**Calculation results for crystals of space group R32 that contain oxygen, maximum atomic spin moment and effective electron mass**

Calculations with PBE in VASP gave the maximum atomic spin moment and effective electron mass of 7 crystals of space group R32 that contain oxygen. These values are collected in the table. These calculations do not tell whether each crystal can be made. Some of them are only hypothetical.

| crystal | max. spin moment of an atom (μB) | electron mass (mₑ) |
|---|---|---|
| LaAl2FeO6 | 3.9 | 1.78 |
| CrBiO3 | 2.8 | 1.27 |
| Sc2TiAlO6 | 0.7 | 1.77 |
| LaSc2FeO6 | 3.9 | 1.68 |
| InFeO3 | 3.8 | 1.58 |
| CrFeO3 | 3.7 | 2.84 |
| LuAl2FeO6 | 3.9 | 1.64 |

The table shows no clear relation between the effective electron mass and the maximum atomic spin moment. Compare LaAl2FeO6 and Sc2TiAlO6. Their effective electron mass is close, at 1.78 mₑ and 1.77 mₑ. Their maximum atomic spin moment is far apart, at 3.9 μB and 0.7 μB. In effective electron mass, CrFeO3 leads the table with 2.84 mₑ. CrBiO3 comes last with 1.27 mₑ.